Here we look at 13 point defects in crystals that contain zinc. For each one, the defect formation energy, outward shift of the neighbours, maximum shift of a host atom and maximum gap near the Fermi level were computed with LDA, using VASP, and the results are collected in the table.

```json
[
  {"crystal": "MgZnF4", "crystal structure": "Cmmm", "defect": "Mg-on-Zn antisite, cell of 24 atoms", "defect formation energy (eV)": -3.964, "mean outward shift of neighbours (Å)": 0.0, "max. shift of a host atom (Å)": 0.04, "max. gap near the Fermi level (eV)": 5.08},
  {"crystal": "Zn3CdO4", "crystal structure": "P3m1", "defect": "Zn-on-Cd antisite, cell of 32 atoms", "defect formation energy (eV)": -1.226, "mean outward shift of neighbours (Å)": -0.2, "max. shift of a host atom (Å)": 0.24, "max. gap near the Fermi level (eV)": 0.28},
  {"crystal": "MgZnCd4Se6", "crystal structure": "Pm", "defect": "Se vacancy (site 2 of 6), cell of 23 atoms", "defect formation energy (eV)": 2.705, "mean outward shift of neighbours (Å)": -0.3, "max. shift of a host atom (Å)": 0.71, "max. gap near the Fermi level (eV)": 1.31},
  {"crystal": "Zn2Cd2SeS3", "crystal structure": "Pmm2", "defect": "Cd vacancy (next to 2 S and 2 Se), cell of 31 atoms", "defect formation energy (eV)": 3.163, "mean outward shift of neighbours (Å)": -0.3, "max. shift of a host atom (Å)": 0.39, "max. gap near the Fermi level (eV)": 1.19},
  {"crystal": "ZnIn2S4", "crystal structure": "–", "defect": "In vacancy (4-fold site), sheet, cell of 27 atoms", "defect formation energy (eV)": 3.277, "mean outward shift of neighbours (Å)": -0.4, "max. shift of a host atom (Å)": 0.61, "max. gap near the Fermi level (eV)": 1.74},
  {"crystal": "Zn2BeS3", "crystal structure": "P3m1", "defect": "Zn vacancy (site 1 of 2), cell of 23 atoms", "defect formation energy (eV)": 3.811, "mean outward shift of neighbours (Å)": -0.1, "max. shift of a host atom (Å)": 0.16, "max. gap near the Fermi level (eV)": 2.78},
  {"crystal": "MgZnO2", "crystal structure": "P3m1", "defect": "O vacancy (site 2 of 8), cell of 47 atoms", "defect formation energy (eV)": 4.343, "mean outward shift of neighbours (Å)": -0.2, "max. shift of a host atom (Å)": 0.34, "max. gap near the Fermi level (eV)": 1.81},
  {"crystal": "InGaZnO4", "crystal structure": "R3m", "defect": "O vacancy (next to 1 Ga and 3 In), cell of 27 atoms", "defect formation energy (eV)": 4.960, "mean outward shift of neighbours (Å)": 0.0, "max. shift of a host atom (Å)": 0.10, "max. gap near the Fermi level (eV)": 0.49},
  {"crystal": "Mg3Zn2O5", "crystal structure": "C2/m", "defect": "O vacancy (next to 3 Mg and 3 Zn), cell of 29 atoms", "defect formation energy (eV)": 5.692, "mean outward shift of neighbours (Å)": -0.1, "max. shift of a host atom (Å)": 0.27, "max. gap near the Fermi level (eV)": 2.61},
  {"crystal": "Zn2Al3GaO8", "crystal structure": "Cm", "defect": "Zn vacancy (site 2 of 2), cell of 27 atoms", "defect formation energy (eV)": 6.177, "mean outward shift of neighbours (Å)": 0.1, "max. shift of a host atom (Å)": 0.12, "max. gap near the Fermi level (eV)": 2.75},
  {"crystal": "Mg3Zn5O8", "crystal structure": "Amm2", "defect": "Zn vacancy (site 3 of 3), cell of 31 atoms", "defect formation energy (eV)": 6.217, "mean outward shift of neighbours (Å)": 0.2, "max. shift of a host atom (Å)": 0.20, "max. gap near the Fermi level (eV)": 1.66},
  {"crystal": "ZnAl2O4", "crystal structure": "spinel", "defect": "O vacancy, cell of 27 atoms", "defect formation energy (eV)": 6.503, "mean outward shift of neighbours (Å)": -0.1, "max. shift of a host atom (Å)": 0.44, "max. gap near the Fermi level (eV)": 2.66},
  {"crystal": "Mg2ZnO3", "crystal structure": "P-3m1", "defect": "O vacancy (site 3 of 4), cell of 47 atoms", "defect formation energy (eV)": 7.527, "mean outward shift of neighbours (Å)": 0.0, "max. shift of a host atom (Å)": 0.01, "max. gap near the Fermi level (eV)": 1.08}
]
```

Start by finding the ends of the range. The Se vacancy in MgZnCd4Se6 has the largest maximum shift of a host atom in the table, 0.71 Å, and the O vacancy in Mg2ZnO3 has the smallest maximum shift of a host atom, 0.01 Å. In this table, outward shift of the neighbours and maximum shift of a host atom tend to pull against each other, with a larger outward shift of the neighbours in most cases pairing with a smaller maximum shift of a host atom.

The Zn vacancy in Mg3Zn5O8 and the Mg-on-Zn antisite in MgZnF4 run against this tendency. The Zn vacancy in Mg3Zn5O8 has the larger outward shift of the neighbours of the two (0.2 Å and 0.0 Å), while its maximum shift of a host atom is larger (0.20 Å and 0.04 Å). Averaged over the 3 crystals that contain cadmium, the maximum shift of a host atom is 0.45 Å, compared with 0.23 Å for the remaining crystals.